### Calculated net spin moment per atom and density of states near the Fermi level of films with (111) faces

This table contains calculated net spin moment per atom and density of states near the Fermi level for 9 films with (111) faces. Method: revPBE. Code: FLEUR MaX-R8.1. Before the calculations reported here, each structure was relaxed using PBEsol.

| crystal | crystal structure | film | net moment per atom (μB) | DOS within 0.2 eV of the Fermi level (states/eV per atom) |
|---|---|---|---|---|
| CoAg(111) | – | 8 Å, Ag at the surface | 0.81 | 0.43 |
| Fe2Ni3Pt3(111) | – | 8 Å, Pt at the surface | 1.07 | 0.76 |
| FeNi3(111) | – | 8 Å, Ni at the surface | 1.19 | 0.80 |
| VPt3(111) | Cu3Au type | 4.5 Å | 0.06 | 0.95 |
| Fe(111) | bcc | 14.6 Å | 2.24 | 1.06 |
| MnPt3(111) | Cu3Au type | 6.7 Å | 1.13 | 1.06 |
| Mn3Ge(111) | Cu3Au type | 10.4 Å | 1.39 | 1.15 |
| Fe3Ni(111) | Cu3Au type | 8.1 Å | 2.02 | 1.22 |
| Pr(111) | fcc | 5.2 Å | 2.63 | 6.06 |

The table shows a broad positive relation between net spin moment per atom and density of states near the Fermi level: a larger net spin moment per atom usually accompanies a higher density of states near the Fermi level. The trend does not hold for Fe2Ni3Pt3(111) relative to VPt3(111): net spin moment per atom 1.07 μB against 0.06 μB, density of states near the Fermi level 0.76 states/eV per atom against 0.95 states/eV per atom. The crystal with the larger net spin moment per atom thus has the lower density of states near the Fermi level.

The net spin moment per atom is largest for Pr(111) and smallest for VPt3(111), at 2.63 μB and 0.06 μB respectively. For the 3 members that contain platinum, the mean net spin moment per atom is 0.75 μB. For all other members it is 1.71 μB.